Point defects in crystals that contain lead: substitution energy and density of states near the Fermi level

The table below lists the substitution energy and density of states near the Fermi level of 8 point defects in crystals that contain lead, as calculated with PBEsol in the unnamed code.

```
crystal	crystal structure	defect	substitution energy (eV)	DOS within 0.4 eV of the Fermi level (states/eV per atom)
HgSn2Pb3Se6	P-1	Au-doped, cell of 36 atoms	1.5	0.248
Si11Pb	P3m1	B-doped, cell of 48 atoms	0.5	0.085
Si5Pb3	Pmm2	P-doped, cell of 32 atoms	-0.3	0.368
SiSn2Pb	P2_1/m	Ga-doped, cell of 32 atoms	-0.5	0.197
Ag5Pb2O6	P-31m	In-doped, cell of 26 atoms	-1.5	0.078
Ac2ZnPb	Heusler	Sr-doped, cell of 32 atoms	-0.1	0.879
SiGe2Pb	P-4m2	Sb-doped, cell of 32 atoms	0.4	0.178
Pt2PbO4	P-1	Ag-doped, cell of 28 atoms	1.1	0.340
```

The density of states near the Fermi level is highest for Sr-doped Ac2ZnPb, with 0.879 states/eV per atom, and lowest for In-doped Ag5Pb2O6, with 0.078 states/eV per atom. The values of the substitution energy and the density of states near the Fermi level vary independently of each other in this table, as far as can be seen. Defect energies are for neutral defects, with atoms exchanged with the pure elements.